Calculated distance to the site's neighbours and change in volume per atom for point defects in crystals that contain platinum

I calculated the distance to the site's neighbours and change in volume per atom of 17 point defects in crystals that contain platinum with PET-OMat-S, using UPET, and the table lists the results.

```
crystal     crystal structure                                              defect  mean distance to neighbours (Å)  change in volume (%)
PtAs2                    Pa-3                                             6.25% S                           2.4899                 -0.47
MnPt3              Cu3Au type                                              25% Co                           2.7576                 -0.48
PtIrSi2                Pmn2_1                                            12.5% Ru                           2.6556                 -0.23
FeCoNiPt                 Pmmm                                              25% Pd                           2.6612                  2.61
Al2Pt            antifluorite                          Fe-doped, cell of 48 atoms                           2.4635                 -0.84
Pt2MoSi3               Pmc2_1                          Zn-doped, cell of 24 atoms                           2.6520                  0.20
PtBi2                    Pa-3                                            12.5% Zn                           2.9261                  1.06
LiZn3CdPt3              P-4m2                          Au-doped, cell of 32 atoms                           2.7999                  1.36
FeNi2Pt                  Cmmm                                            12.5% Pd                           2.6629                  2.47
Ni5Pt2                   R-3m                                              20% Fe                           2.6153                  1.19
PtS                  P4_2/mmc  2.78% As, −0.75% biaxial strain in the (001) plane                           2.3744                  0.35
Nb3Pt                   Pm-3n                          Ni-doped, cell of 32 atoms                           2.8773                 -0.69
Pt5SiSb                P4/mmm                                               5% Ir                           2.4462                 -0.29
Zr2TiPtSi4                 Pm                                            12.5% Zn                           2.6876                  0.02
PtSi                     Pnma                                            12.5% Ge                           2.6784                  1.25
Al4Ni3Pt                   R3                                            12.5% Ga                           2.7153                  0.29
PtRhRu2                  P3m1                                              25% Co                           2.6628                 -2.03
```

Knowing the distance to the site's neighbours of a crystal in this table tells little about its change in volume per atom. Averaged over the 4 crystals that contain nickel, the change in volume per atom comes to 1.64 %, against -0.06 % for the rest.